# Crystals with the antifluorite structure: lattice parameter a and maximum zone-centre phonon frequency without LO shift

For 8 crystals with the antifluorite structure I ran AM05 calculations in VASP to get the lattice parameter a and maximum zone-centre phonon frequency without LO shift. The values are in the table.

```
crystal  a (Å)  max. phonon at Γ, no LO shift (cm⁻¹)
Mg2Sn     6.77                                215.50
Mg2Ge     6.38                                254.23
Cd2C      5.79                                163.98
Li2S      5.70                                375.48
Mg2C      5.43                                404.63
Zn2C      5.13                                267.12
Li2O      4.61                                527.62
Be2C      4.32                                712.71
```

Mg2Sn has the largest lattice parameter a in the table (6.77 Å), and Be2C has the smallest lattice parameter a (4.32 Å). Crystals with a larger lattice parameter a mostly have a lower maximum zone-centre phonon frequency without LO shift, though not in every case.

Mg2Sn and Cd2C do not fit the trend: lattice parameter a 6.77 Å against 5.79 Å, yet maximum zone-centre phonon frequency without LO shift 215.50 cm⁻¹ against 163.98 cm⁻¹, so the maximum zone-centre phonon frequency without LO shift of Mg2Sn is higher. Averaged over the 3 crystals that contain magnesium, the lattice parameter a is 6.19 Å. For the rest it is 5.11 Å.